# Table of point defects in crystals that contain silicon: change in volume per atom and distance to the site's neighbours

Calculated change in volume per atom and distance to the site's neighbours are given for 13 point defects in crystals that contain silicon. The calculations were done with r2SCAN in VASP.

| crystal | crystal structure | defect | change in volume (%) | mean distance to neighbours (Å) |
|---|---|---|---|---|
| Si5Ge3Sn3C5 | Pm | 20% B | 1.3 | 1.918 |
| Si4GeC3 | Amm2 | 16.7% B | 2.4 | 1.990 |
| WSiC2 | R3m | B-doped, cell of 28 atoms | 0.8 | 2.078 |
| Mg4SiSnO8 | F-43m | 12.5% P | 12.1 | 2.112 |
| Si4Sn | I-4m2 | 12.5% Co | -3.6 | 2.332 |
| SiGe | P-6m2 | 12.5% P | -1.5 | 2.377 |
| Si9Ge | I-4 | Al-doped, cell of 40 atoms | 0.4 | 2.432 |
| Cr3Si | Pm-3n | 25% Zn | 0.8 | 2.524 |
| CoSi | P2_13 | 12.5% Al | 4.4 | 2.557 |
| PdPtSi2 | Pmn2_1 | 25% Co | -2.9 | 2.580 |
| SiSn | P-3m1 | 25% P | 0.7 | 2.598 |
| WSi2 | P6_222 | 5.56% N | 0.2 | 2.603 |
| Ni4Pt3SiGe3 | P3m1 | 16.7% Sb | 3.2 | 2.634 |

Of all entries, the change in volume per atom of Mg4SiSnO8 with 12.5% P is largest (12.1 %). That of Si4Sn with 12.5% Co is smallest (-3.6 %). The distance to the site's neighbours and the change in volume per atom are not related in any clear way here. Nearly equal distance to the site's neighbours does not mean equal change in volume per atom here. CoSi with 12.5% Al has 2.557 Å and 4.4 %. PdPtSi2 with 25% Co has 2.580 Å and -2.9 %.